Calculated c-axis lattice thermal conductivity at 300 K and transverse speed of sound of crystals that contain cadmium

Listed here are 7 crystals that contain cadmium with their c-axis lattice thermal conductivity at 300 K and transverse speed of sound. I obtained every value from PBEsol calculations run in VASP.

| crystal | structure | c-axis lattice thermal conductivity at 300 K (W/(m K)) | transverse speed of sound (km/s) |
|---|---|---|---|
| Cd2HgSeS2 | I-4m2 | 1 | 1.64 |
| ZnCd2S3 | I-4m2 | 8 | 2.13 |
| Cd3Te2S | P3m1 | 4 | 1.62 |
| MgCdSe2 | R-3m | 2 | 2.52 |
| InCd2AgSe4 | I-42m | 3 | 1.61 |
| CdAg2SnTe4 | I-42m | 2 | 1.48 |
| MgBeCdS3 | P3m1 | 4 | 2.44 |

MgCdSe2 has the highest transverse speed of sound in the table, at 2.52 km/s, and CdAg2SnTe4 the lowest, at 1.48 km/s. The transverse speed of sound and the c-axis lattice thermal conductivity at 300 K do not follow each other in any clear way here. Cd2HgSeS2 and Cd3Te2S have nearly the same transverse speed of sound (1.64 km/s and 1.62 km/s) but clearly different c-axis lattice thermal conductivity at 300 K (1 W/(m K) and 4 W/(m K)).